Density and volume per atom, crystals that contain tellurium

Density and volume per atom of 16 crystals that contain tellurium, from PBE+D3 calculations in GPAW. Unlike the other columns, mean atomic mass follows directly from the formula.

| crystal | structure | density (g/cm³) | volume per atom (Å³) | mean atomic mass (u) |
|---|---|---|---|---|
| InTe | P6_3/mmc | 5.57 | 36.1 | 121.21 |
| HgTe | zinc blende | 7.78 | 35.0 | 164.09 |
| CdHg3Te4 | P-43m | 7.29 | 34.9 | 153.07 |
| Cd3HgTe4 | P-43m | 6.30 | 34.5 | 131.03 |
| GaInTe2 | P-6m2 | 5.46 | 33.4 | 109.94 |
| Sb2Te3 | R-3m | 6.45 | 32.3 | 125.26 |
| AuTe2I | Pmma | 7.71 | 31.2 | 144.77 |
| GaTe | P6_3mc | 5.28 | 31.0 | 98.66 |
| CdTe | P6_422 | 6.52 | 30.6 | 120.00 |
| InTe | rock salt | 6.70 | 30.1 | 121.21 |
| InCuTe2 | I-42d | 6.02 | 29.9 | 108.39 |
| Sb2TeSe2 | R-3m | 6.13 | 28.7 | 105.81 |
| ZnHgTeSe | Pmm2 | 6.87 | 28.5 | 118.14 |
| ZnTe | P6_422 | 6.30 | 25.5 | 96.49 |
| Zn2TeS | R3m | 5.08 | 23.7 | 72.60 |
| Zn5TeC2 | P-62m | 6.03 | 16.5 | 59.82 |

Where mean atomic mass is higher, volume per atom is mostly larger as well. For ZnHgTeSe the mean atomic mass is higher than for GaTe (118.14 u, 98.66 u), but the volume per atom is smaller (28.5 Å³, 31.0 Å³). Averaged over the 4 crystals that contain zinc, volume per atom is 23.6 Å³. The remaining crystals average 32.3 Å³.